Below you will find degree of spin polarisation near the Fermi level, density of states near the Fermi level and maximum atomic spin moment of 8 crystals of four elements. The numbers come from PBE calculations run in CP2K 2026.2. The crystal structures had been relaxed beforehand with PBEsol.

```
crystal	structure	degree of spin polarisation (%)	DOS within 0.2 eV of the Fermi level (states/eV per atom)	max. spin moment of an atom (μB)
Pd3Ru3Si2Ge	P-6	0.1	0.945	0.030
HfVSiC	R3m	0.2	0.622	0.492
MnMoCN	P-6m2	9.9	0.650	2.388
MnFeNi5Pt	Pmm2	33.2	0.672	3.569
CrRhS2O2	Cmmm	55.4	0.484	2.560
Mn2NClF2	Pmmm	72.3	0.469	3.500
Na2OsBr3Cl3	Fmm2	99.3	0.504	1.460
Rb2OsBr3Cl3	Fmm2	99.9	0.571	1.468
```

Pd3Ru3Si2Ge comes out on top for density of states near the Fermi level with 0.945 states/eV per atom, while Mn2NClF2 sits at the bottom with 0.469 states/eV per atom. Sorting by degree of spin polarisation near the Fermi level mostly sorts by density of states near the Fermi level in reverse: crystals with a higher degree of spin polarisation near the Fermi level generally show a lower density of states near the Fermi level. MnFeNi5Pt goes against this: its degree of spin polarisation near the Fermi level is higher than that of HfVSiC (33.2 % against 0.2 %), yet its density of states near the Fermi level is higher (0.672 states/eV per atom against 0.622 states/eV per atom). For density of states near the Fermi level, the mean is 0.515 states/eV per atom across the 3 crystals that contain chlorine and 0.675 states/eV per atom across the others.